**Results for silicon vacancies: maximum shift of a host atom and defect formation energy**

All values in the table were calculated with r2SCAN+rVV10 using the unnamed plane-wave code. They cover the maximum shift of a host atom and defect formation energy of 11 silicon vacancies.

```
crystal,crystal structure,defect,max. shift of a host atom (Å),defect formation energy (eV)
Nb2Si3C5,Imm2,"Si vacancy (site 2 of 2), cell of 29 atoms",0.313,1.7
Tl2HgSiTe4,I-42m,"Si vacancy, cell of 31 atoms",0.874,2.2
CoSi,P2_13,"Si vacancy, cell of 31 atoms",0.079,2.3
Si3Ge4Sn,P3m1,"Si vacancy (site 3 of 3), cell of 31 atoms",0.378,2.8
Si3Ge2,Imm2,"Si vacancy (site 3 of 6), cell of 29 atoms",0.203,3.5
SiC4,R-3m,"Si vacancy, cell of 69 atoms",0.208,6.1
Si3N4,P6_3/m,"Si vacancy, cell of 41 atoms",0.211,9.1
ZrHf2Si4SnO16,Immm,"Si vacancy (site 2 of 2), cell of 23 atoms",0.644,13.3
CdSiSnO5,C2/c,"Si vacancy, cell of 47 atoms",0.697,13.5
Zn2SiO4,I-42d,"Si vacancy, cell of 27 atoms",0.354,14.7
SiGeO4,Cmmm,"Si vacancy, cell of 23 atoms",0.182,15.4
```

The Si vacancy in Tl2HgSiTe4 has the largest maximum shift of a host atom in the table (0.874 Å), and the Si vacancy in CoSi has the smallest maximum shift of a host atom (0.079 Å). No systematic dependence of the defect formation energy on the maximum shift of a host atom is apparent. Averaged over the 3 crystals that contain tin, the maximum shift of a host atom is 0.573 Å, against 0.303 Å for the rest. Neutral defects only. The reference for exchanged atoms is the pure elements.